### Sheets that contain antimony: minimum direct gap, effective electron mass and effective hole mass

This table contains 7 sheets that contain antimony together with their minimum direct gap, effective electron mass and effective hole mass, each calculated with PBE as implemented in GPAW.

| crystal | minimum direct gap (eV) | electron mass (mₑ) | hole mass (mₑ) |
|---|---|---|---|
| SbI3 | 2.361 | 0.49 | 1.72 |
| ScSbSe3 | 1.400 | 0.21 | 0.42 |
| InSbSe3 | 1.237 | 0.15 | 0.39 |
| GaSbSe3 | 1.089 | 0.33 | 0.41 |
| ScGeSbTe4 | 0.743 | 0.42 | 0.29 |
| YSnSbTe4 | 0.609 | 0.22 | 0.22 |
| ScSnSbTe4 | 0.609 | 0.19 | 0.20 |

Averaged over the 3 crystals that contain tellurium, the minimum direct gap is 0.654 eV, while the other crystals give a mean of 1.522 eV. In general, the effective hole mass is larger where the minimum direct gap is larger. InSbSe3 and GaSbSe3 do not follow this trend. InSbSe3 has the larger minimum direct gap (1.237 eV against 1.089 eV), but its effective hole mass is smaller (0.39 mₑ against 0.41 mₑ).